### Calculated net spin moment per atom and density for crystals of three elements

For 8 crystals of three elements, the net spin moment per atom and density were calculated with PBEsol using VASP. The values are given below.

```
crystal  structure  net moment per atom (μB)  density (g/cm³)
LiMnO2         P-1                      0.00            4.325
LiNiO2        R-3m                      0.25            4.915
YCoNi4        Cmmm                      0.44            8.111
FeCoPd4         Cm                      1.05           11.047
MnNi2Pt       Cmmm                      1.26           12.407
EuTiO3      I4/mcm                      1.36            7.116
Fe2NiCu       R-3m                      1.39            8.813
Fe2CoAu       Pmmm                      1.71           12.119
```

On the whole, net spin moment per atom increases along with density: where the density is higher, the net spin moment per atom is usually larger too. A counterexample is given by FeCoPd4 and EuTiO3. Although FeCoPd4 has the higher density (11.047 g/cm³ against 7.116 g/cm³), a smaller net spin moment per atom is obtained for it (1.05 μB against 1.36 μB).

In terms of density, MnNi2Pt comes out on top with 12.407 g/cm³, and LiMnO2 at the bottom with 4.325 g/cm³. The mean density is 5.452 g/cm³ for the 3 crystals that contain oxygen and 10.499 g/cm³ for all others in the table.